The following table holds formation energy, density and volume per atom of 9 crystals of space group Cmce, as computed with PET-OMat-S in UPET.

| crystal | formation energy (eV/atom) | density (g/cm³) | volume per atom (Å³) |
|---|---|---|---|
| LaSb2 | −0.88 | 6.8 | 30.9 |
| Hf2Ni3Si4 | −0.74 | 8.8 | 13.5 |
| LaBi2 | −0.70 | 9.2 | 33.5 |
| SrVP2 | −0.68 | 3.5 | 23.5 |
| CoSi2 | −0.42 | 5.1 | 12.6 |
| La2Ni3 | −0.33 | 7.8 | 19.2 |
| La2Co3 | −0.07 | 7.9 | 19.1 |
| AlIn3P4 | 0.00 | 5.0 | 20.5 |
| SnBi | 0.06 | 8.7 | 31.2 |

For this set, knowing the density tells us little about the volume per atom. We compute density as mean atomic mass over volume per atom. For a mass in u and a volume in Å³, the factor 1.6605 converts the result to g/cm³.

The density hardly separates Hf2Ni3Si4 (8.8 g/cm³) from SnBi (8.7 g/cm³). The volume per atom does, with 13.5 Å³ against 31.2 Å³. Among these crystals, LaBi2 shows the largest volume per atom (33.5 Å³), while CoSi2 shows the smallest (12.6 Å³).